Crystals that contain palladium and their elastic constant C11, formation energy and elastic constant C33

What follows is a table of 12 crystals that contain palladium with their elastic constant C11, formation energy and elastic constant C33. None of the values is measured. All were calculated at the PET-OMat-S level using UPET.

```
crystal               C11 (GPa)  formation energy (eV/atom)  C33 (GPa)
Ni4PdPt (R-3m)            345.3                       0.305      354.5
NiPd5 (P-3m1)             240.5                       0.013      266.1
CoNiPdPt (P4mm)           316.0                      −0.035      226.1
FeNi2Pd (P4/mmm)          238.3                      −0.061      231.4
Au5Pd3 (P4mm)             179.5                      −0.075      165.4
Co3Pd3Sn2 (R-3m)          184.6                      −0.108      208.2
Al4AgPd (P4/mmm)          162.1                      −0.161      112.4
Ag2Au3Pd4Sn3 (P-3m1)      147.6                      −0.259      141.3
InPd2BiSb2 (R3m)           97.8                      −0.303       94.5
LiY3Hg2Pd2 (R-3m)          57.1                      −0.318       34.0
CuPd3Sn4 (P-3m1)           95.8                      −0.386      128.1
BaPd2AsP (P4mm)           124.3                      −0.773       69.8
```

- As a rule, though not a strict one, the crystals with a higher elastic constant C11 are also those with a higher formation energy.
- One exception is BaPd2AsP compared with LiY3Hg2Pd2. Although the elastic constant C11 of BaPd2AsP is higher, at 124.3 GPa against 57.1 GPa, its formation energy of −0.773 eV/atom is lower than the −0.318 eV/atom of LiY3Hg2Pd2.
- No crystal in the table exceeds Ni4PdPt in formation energy, which reaches 0.305 eV/atom there, and none falls below BaPd2AsP, at −0.773 eV/atom.
- Averaged over the 4 crystals that contain nickel, the formation energy comes to 0.056 eV/atom. For the remaining crystals the mean is −0.298 eV/atom.